Table of mean nearest-neighbour distance and surface energy for films that contain silicon

Here the calculated mean nearest-neighbour distance and surface energy are shown for 10 films that contain silicon. The values come from r2SCAN calculations carried out in the unnamed plane-wave code.

```
crystal,crystal structure,film,mean nearest-neighbour distance (Å),surface energy (J/m²)
SiO2(001),rutile,8.0 Å,1.687,2.81
MoSiC2(11-20),P3m1,9.4 Å,1.892,2.03
Ni3Si(311),Cu3Au type,4.2 Å,2.239,2.37
HfCoNiSi2(100),I-4m2,7.5 Å,2.295,2.59
ZrHfCo4Si4(010),C2/m,7.4 Å,2.317,2.83
PtSi(100),Pnma,5.6 Å,2.365,1.60
PdPtSiGe(010),Pmc2_1,6.1 Å,2.422,1.61
WSiGe(0001),P3_212,11.1 Å,2.511,1.58
TaWSi4(010),Cmmm,15.9 Å,2.571,2.29
BaSi2(11-20),CdI2 type,10.2 Å,2.736,0.48
```

Across most of the table, the crystals with a larger mean nearest-neighbour distance are the ones with a lower surface energy. One exception is ZrHfCo4Si4(010) compared with MoSiC2(11-20): its mean nearest-neighbour distance is larger, 2.317 Å against 1.892 Å, but its surface energy of 2.83 J/m² is higher than the 2.03 J/m² of MoSiC2(11-20).